Below you will find 10 crystals that contain gallium. Their effective electron mass and effective hole mass were calculated with LDA (VWN), and FLEUR MaX-R8.1 was the program used. These calculations start from structures that had already been relaxed with PBEsol. Unlike the other columns, the mean atomic mass comes from the formula alone, not from the calculations.

```
crystal      structure  mean atomic mass (u)  electron mass (mₑ)  hole mass (mₑ)
AlGa2As3          P3m1                    65                0.04           0.105
GaP        zinc blende                    50                0.30           0.197
GaAlP2            P3m1                    40                0.28           0.311
GaN           wurtzite                    42                0.18           0.418
Sc4AlGaN6         C2/m                    30                0.34           0.437
ScAlGaN3          P3m1                    31                0.46           0.679
Sc3GaN4           R-3m                    33                0.33           0.690
GaBiO3        P6_3/mmc                    65                0.30           1.264
La2GaInO6          R-3                    56                0.53           1.480
ScAlGa2O6           R3                    31                0.38           2.086
```

One trend stands out: when the effective hole mass is larger, the effective electron mass is in most cases larger too. Looking closely, GaBiO3 and Sc4AlGaN6 do not fit the pattern. The effective hole mass is 1.264 mₑ for GaBiO3 and 0.437 mₑ for Sc4AlGaN6, while the effective electron mass is 0.30 mₑ for GaBiO3 and 0.34 mₑ for Sc4AlGaN6, so the effective electron mass of GaBiO3 is smaller.